# Calculated distance to the site's neighbours, maximum gap near the Fermi level and change in volume per atom for point defects in crystals that contain magnesium

The table below lists the distance to the site's neighbours, maximum gap near the Fermi level and change in volume per atom of 7 point defects in crystals that contain magnesium, calculated with PBEsol in Quantum ESPRESSO.

<table>
<tr><th>crystal</th><th>crystal structure</th><th>defect</th><th>mean distance to neighbours (Å)</th><th>max. gap near the Fermi level (eV)</th><th>change in volume (%)</th></tr>
<tr><td>Na2MgZnAs2</td><td>P-4m2</td><td>Ag-doped, −2% biaxial strain in the (001) plane, cell of 24 atoms</td><td>2.80</td><td>0.4</td><td>0.94</td></tr>
<tr><td>MgZnCd2Se4</td><td>Amm2</td><td>Al-doped, cell of 32 atoms</td><td>2.43</td><td>0.9</td><td>0.36</td></tr>
<tr><td>MgZn3O4</td><td>P3m1</td><td>6.25% N</td><td>1.93</td><td>1.0</td><td>−0.16</td></tr>
<tr><td>Mg3ZnCd2Se6</td><td>Cm</td><td>16.7% P</td><td>2.51</td><td>1.1</td><td>−1.36</td></tr>
<tr><td>MgAl2C2</td><td>P-3m1</td><td>16.7% P</td><td>2.39</td><td>1.6</td><td>9.04</td></tr>
<tr><td>MgZnO2</td><td>P3m1</td><td>25% Al</td><td>1.81</td><td>1.9</td><td>0.25</td></tr>
<tr><td>Mg2SiO4</td><td>spinel</td><td>25% Ga</td><td>1.86</td><td>4.4</td><td>3.01</td></tr>
</table>

Maximum gap near the Fermi level and distance to the site's neighbours run roughly against each other: the crystals with a larger maximum gap near the Fermi level mostly have a smaller distance to the site's neighbours. An exception is found for Mg3ZnCd2Se6 with 16.7% P and Al-doped MgZnCd2Se4: Mg3ZnCd2Se6 with 16.7% P has the larger maximum gap near the Fermi level of the two (1.1 eV against 0.9 eV), yet its distance to the site's neighbours is larger (2.51 Å against 2.43 Å). Of all entries, Ag-doped Na2MgZnAs2 has the largest distance to the site's neighbours, at 2.80 Å, while MgZnO2 with 25% Al has the smallest distance to the site's neighbours, at 1.81 Å. A mean distance to the site's neighbours of 1.87 Å is obtained for the 3 crystals that contain oxygen, compared with 2.53 Å for the others.